# Change in volume per atom and distance to the site's neighbours for a set of aluminium-doped crystals

Calculations with LDA in CP2K 2026.2 supply the change in volume per atom and distance to the site's neighbours of 12 aluminium-doped crystals, and these values make up the table below.

| crystal | crystal structure | defect | change in volume (%) | mean distance to neighbours (Å) |
|---|---|---|---|---|
| SiH | P-3m1 | Al-doped, cell of 36 atoms | 1.209 | 1.58 |
| Sb | R-3m | Al-doped, cell of 32 atoms | −1.168 | 2.97 |
| ZnSnO3 | R3c | Al-doped, cell of 40 atoms | −2.076 | 1.95 |
| MgCdS2 | R-3m | Al-doped, cell of 28 atoms | −1.098 | 2.49 |
| Ge3TeSeS | P3m1 | Al-doped, cell of 24 atoms | −1.323 | 2.60 |
| SiGe5 | C2/m | Al-doped, cell of 24 atoms | 0.591 | 2.42 |
| MgGeP2 | I-42d | Al-doped, cell of 32 atoms | 0.291 | 2.33 |
| Mg3Zn5S8 | Pm | Al-doped, cell of 32 atoms | 1.129 | 2.30 |
| HgZnTe2 | P6_3mc | Al-doped, cell of 32 atoms | 1.213 | 2.67 |
| Ge | P6_3/mmc | Al-doped, cell of 32 atoms | 0.341 | 2.42 |
| In2SbAs | P-4m2 | Al-doped, cell of 32 atoms | −1.211 | 2.57 |
| GeSb2Te4 | R3m | Al-doped, cell of 28 atoms | −0.614 | 2.76 |

- Of the crystals in the table, Al-doped HgZnTe2 has the largest change in volume per atom, at 1.213 %, and Al-doped ZnSnO3 the smallest, at −2.076 %.
- No consistent connection between the distance to the site's neighbours and the change in volume per atom can be discerned in these data.
- For the 3 crystals that contain antimony, the mean change in volume per atom amounts to −0.998 %, compared with 0.031 % for the remainder of the table.